# Computed mean nearest-neighbour distance and lattice parameter c for crystals of space group Fddd that contain tin

I calculated the mean nearest-neighbour distance and lattice parameter c of 6 crystals of space group Fddd that contain tin with MACE-MPA-0, using MACE 0.3.16, and collect the results in the table below.

| crystal | mean nearest-neighbour distance (Å) | c (Å) |
|---|---|---|
| Cs2MnSnTe4 | 3.0965 | 26.663 |
| NbSn2 | 2.8918 | 19.406 |
| MnSn2 | 2.7961 | 18.576 |
| VSn2 | 2.7913 | 18.705 |
| CrSn2 | 2.7895 | 18.484 |
| SnO2 | 1.9463 | 17.350 |

I find the largest lattice parameter c for Cs2MnSnTe4 (26.663 Å) and the smallest lattice parameter c for SnO2 (17.350 Å). On the whole, the lattice parameter c rises with the mean nearest-neighbour distance: where the mean nearest-neighbour distance is larger, the lattice parameter c is mostly larger too. This does not hold for MnSn2 and VSn2. Although MnSn2 has the larger mean nearest-neighbour distance (2.7961 Å against 2.7913 Å), its lattice parameter c (18.576 Å) is smaller than that of VSn2 (18.705 Å).